The table below lists the effective hole mass, effective electron mass and band gap I have calculated so far for 13 crystals that contain sulfur, using LDA (VWN) in FLEUR. I did not relax the structures in this step. They come from an earlier relaxation with PBE+D3(BJ). The mean atomic mass column is taken from the formulas and not from any of the runs.

\begin{tabular}{lrrrrr}
\hline
crystal & structure & hole mass (mₑ) & electron mass (mₑ) & band gap (eV) & mean atomic mass (u) \\
\hline
SiSeS & P3m1 & 0.52 & 0.3 & 0.486 & 46.37 \\
MoS2 & R3m & 0.67 & 0.6 & 0.681 & 53.36 \\
SiSn3S8 & P-3m1 & 1.00 & 0.5 & 0.751 & 53.39 \\
Ga3InSeS3 & P3m1 & 0.28 & 0.1 & 0.876 & 62.39 \\
Sn3SeS5 & P3m1 & 0.54 & 0.3 & 0.639 & 66.16 \\
WMoS4 & P-6m2 & 0.67 & 0.5 & 0.737 & 68.01 \\
Cd3Bi2S2Cl8 & C2/m & 1.68 & 0.7 & 2.564 & 73.53 \\
Sn3Se4S2 & R3 & 0.60 & 0.3 & 0.451 & 81.79 \\
WS2 & P6\_3/mmc & 0.63 & 0.5 & 0.804 & 82.65 \\
In2SeS & P-3m1 & 0.12 & 0.1 & 0.332 & 85.17 \\
Hf3Se2S4 & P3m1 & 0.28 & 0.5 & 0.344 & 91.29 \\
WSeS & P6\_3mc & 0.71 & 0.5 & 0.746 & 98.29 \\
WSeS & P-3m1 & 0.76 & 0.5 & 0.644 & 98.29 \\
\hline
\end{tabular}

I see a general tendency for a larger effective electron mass to go with a larger effective hole mass. The trend does not hold for MoS2 and SiSn3S8. Although the effective electron mass of MoS2 is larger (0.6 mₑ compared with 0.5 mₑ), its effective hole mass of 0.67 mₑ is smaller than the 1.00 mₑ of SiSn3S8. The effective hole mass ranges from 0.12 mₑ for In2SeS to 1.68 mₑ for Cd3Bi2S2Cl8.